Here we give the bulk modulus, shear modulus, mean nearest-neighbour distance and Poisson's ratio of 6 crystals that contain fluorine. The values come from PBE+D3 calculations in SIESTA 5.4.2.

| crystal | bulk modulus (GPa) | shear modulus (GPa) | mean nearest-neighbour distance (Å) | Poisson's ratio |
|---|---|---|---|---|
| Cs2GeF6 (Fm-3m) | 15.82 | 5.2 | 2.16 | 0.35 |
| Rb4ClF3 (Pm-3m) | 19.95 | 9.9 | 3.02 | 0.29 |
| RbCaF3 (cubic perovskite) | 53.42 | 30.0 | 2.44 | 0.26 |
| Rb2CaMgF6 (Fm-3m) | 56.32 | 34.5 | 2.27 | 0.25 |
| BiAsF10 (P4/m) | 21.89 | 14.1 | 1.93 | 0.24 |
| RbMgF3 (cubic perovskite) | 65.38 | 43.5 | 2.24 | 0.23 |

Crystals with a higher Poisson's ratio mostly have a lower shear modulus. There are exceptions. Among the departures from this tendency is RbCaF3. Its Poisson's ratio of 0.26 exceeds the 0.24 of BiAsF10, whereas its shear modulus (30.0 GPa) is higher than the 14.1 GPa found for BiAsF10. Cs2GeF6 has the highest Poisson's ratio in the table, 0.35. RbMgF3 has the lowest, 0.23.